### Calculated volume per atom and density for crystals that contain platinum

The table below lists volume per atom and density for 15 crystals that contain platinum, all calculated with LDA in SIESTA.

```
crystal       structure  volume per atom (Å³)  density (g/cm³)
Pt3TeSe4S            Cm                 20.30             9.64
PtIr3             P-6m2                 14.19            22.57
PtGe2              Cmce                 17.22            10.94
Ni2Pt6Si3Ge          Pm                 13.91            14.37
NiPd2PtGe4           Pm                 15.06            10.44
Al2PtRh          P4/mmm                 13.51            10.81
Al2Pt            I4/mcm                 15.81             8.72
TiPtTe4            P2/m                 25.48             8.18
PtSeS              C2/m                 18.24             9.29
NiPt3Si4             Pm                 13.95            11.25
NiPtSiGe         Pmn2_1                 13.86            10.62
PtRh3        Cu3Au type                 13.63            15.34
TaPtSeS3             Pm                 18.83             8.10
Co4NiCu2Pt         P2/m                 11.00            11.63
LiPt2Sn         Heusler                 15.25            14.05
```

In most cases a larger volume per atom goes along with a lower density. PtIr3 and Al2PtRh are a case where it does not hold. PtIr3 has 14.19 Å³ for volume per atom and Al2PtRh has 13.51 Å³, yet the density of PtIr3 is higher, at 22.57 g/cm³ against 10.81 g/cm³. For PtIr3, the heavier atoms (192.9 u on average, versus 88.0 u for Al2PtRh) are what make it denser, even though each atom takes up more space than in Al2PtRh. PtIr3 comes out on top for density with 22.57 g/cm³, while TaPtSeS3 sits at the bottom with 8.10 g/cm³.